Calculations with PBEsol in VASP were carried out for 9 single layers, and the resulting mean nearest-neighbour distance and band gap are tabulated below.

| crystal | mean nearest-neighbour distance (Å) | band gap (eV) |
|---|---|---|
| Pd2TeSe | 2.51 | 0.000 |
| TiSnO3 | 1.99 | 2.187 |
| AlBN2 | 1.53 | 3.355 |
| GeSn5S6 | 2.52 | 1.322 |
| LaYGeI2 | 3.04 | 0.204 |
| ReMoTe2S2 | 2.48 | 0.000 |
| Sc2Bi2Te5Se | 2.86 | 0.966 |
| ReWS4 | 2.38 | 0.000 |
| Re2Mo2SeS7 | 2.38 | 0.000 |

A mean nearest-neighbour distance of 3.04 Å is calculated for LaYGeI2, the largest value in the table. The smallest, 1.53 Å, belongs to AlBN2. The mean nearest-neighbour distance and the band gap do not appear to be related in any clear way here.